GPAW calculations with PW91 give the density and mean nearest-neighbour distance listed here for 10 crystals that contain iron. Unlike the other columns, mean atomic mass needs no calculation beyond the formula.

| crystal | structure | density (g/cm³) | mean atomic mass (u) | mean nearest-neighbour distance (Å) |
|---|---|---|---|---|
| FeO | rock salt | 5.94 | 36 | 2.16 |
| FeS2 | Pnnm | 4.85 | 40 | 2.23 |
| FeNi3 | Cu3Au type | 8.66 | 58 | 2.51 |
| FeTe2 | Pnnm | 8.08 | 104 | 2.56 |
| Fe3Ge | Cu3Au type | 8.23 | 60 | 2.58 |
| Fe3Sn | Fm-3m | 8.73 | 72 | 2.61 |
| FeNiAuPt | Pmmm | 14.59 | 127 | 2.68 |
| Fe3Sn | Cu3Au type | 8.58 | 72 | 2.70 |
| Lu2Ga8Fe | P4/mmm | 8.24 | 88 | 2.73 |
| FePt3 | Cu3Au type | 17.75 | 160 | 2.77 |

The mean nearest-neighbour distance and the mean atomic mass tend to rise together: a larger mean nearest-neighbour distance mostly comes with a higher mean atomic mass. Compare Fe3Sn (Cu3Au type) and FeTe2: the mean nearest-neighbour distance is larger for Fe3Sn (Cu3Au type) (2.70 Å, against 2.56 Å), but the mean atomic mass is lower (72 u, against 104 u). Mean nearest-neighbour distance ranges from 2.16 Å for FeO to 2.77 Å for FePt3. The mean nearest-neighbour distance barely separates FeNiAuPt from Fe3Sn (Cu3Au type) (2.68 Å, 2.70 Å). The mean atomic mass does: 127 u for FeNiAuPt, 72 u for Fe3Sn (Cu3Au type).